We calculated the density, mean nearest-neighbour distance and band gap of 11 crystals that contain germanium. The method was PBE+U, and the program was Quantum ESPRESSO 7.5. The results are in the table. We did not calculate the mean atomic mass. We read it off the chemical formula.

```
crystal        structure  mean atomic mass (u)  density (g/cm³)  mean nearest-neighbour distance (Å)  band gap (eV)
HfGeO4              Cmmm                 52.52            7.701                                1.959          1.537
HfGeO4              P2/c                 52.52            6.948                                1.931          3.345
Hf2TiGeO8             P2                 50.46            6.533                                1.951          3.317
HfTiGe2O8          I-4m2                 41.63            6.025                                1.817          2.911
ZrGeO4             P-4m2                 37.98            5.719                                1.960          0.989
HfTiSiGeO8         I-4m2                 37.92            5.713                                1.761          2.796
Ti2GePbO6           I4mm                 47.16            5.592                                1.958          2.147
ZrGeO4              Cmmm                 37.98            5.504                                1.963          1.334
Li2TiGeO5         P4/nmm                 23.82            3.523                                1.828          3.769
Li4Ti2SiGeO10      P-4m2                 21.34            3.261                                1.794          3.692
TiGe2O6             C222                 32.12            2.932                                1.762          3.988
```

A larger band gap generally went with a smaller mean nearest-neighbour distance. This was a tendency, not a strict rule. The tendency failed for Li2TiGeO5 and HfTiSiGeO8. Li2TiGeO5 had a larger band gap (3.769 eV against 2.796 eV). But its mean nearest-neighbour distance of 1.828 Å was larger than the 1.761 Å of HfTiSiGeO8.